# Computed ionisation energy and electron affinity for a set of films with (001) faces

The table below lists the ionisation energy and electron affinity of 9 films with (001) faces. All values were calculated with LDA in GPAW 26.7.0. Before these calculations were made, the structures were relaxed with r2SCAN.

```
crystal,crystal structure,film,ionisation energy (eV),electron affinity (eV)
Ta2O5(001),C2/c,5.4 Å,7.8,5.2
CdCl2(001),Pnnm,9.7 Å,7.5,5.4
HfSnO4(001),P2_1/c,10.7 Å,7.0,4.8
SnO2(001),Fd-3m,8.9 Å,6.5,5.4
MgS(001),rock salt,12.9 Å,5.9,3.3
Pb3TeSe2(001),Immm,19.8 Å,4.7,4.5
Pb2TeSe(001),C2/m,21.8 Å,4.2,3.7
YN(001),rock salt,14.6 Å,3.5,3.4
Cs2Se(001),Pnma,21.4 Å,3.1,1.6
```

The 3 crystals that contain oxygen have a mean electron affinity of 5.1 eV, while the others have a mean of 3.6 eV. In most cases, a crystal whose ionisation energy is higher also has an electron affinity that is larger. The tendency does not hold for every pair. Compare MgS(001) and Pb2TeSe(001): MgS(001) has the higher ionisation energy (5.9 eV against 4.2 eV), while its electron affinity is smaller (3.3 eV against 3.7 eV).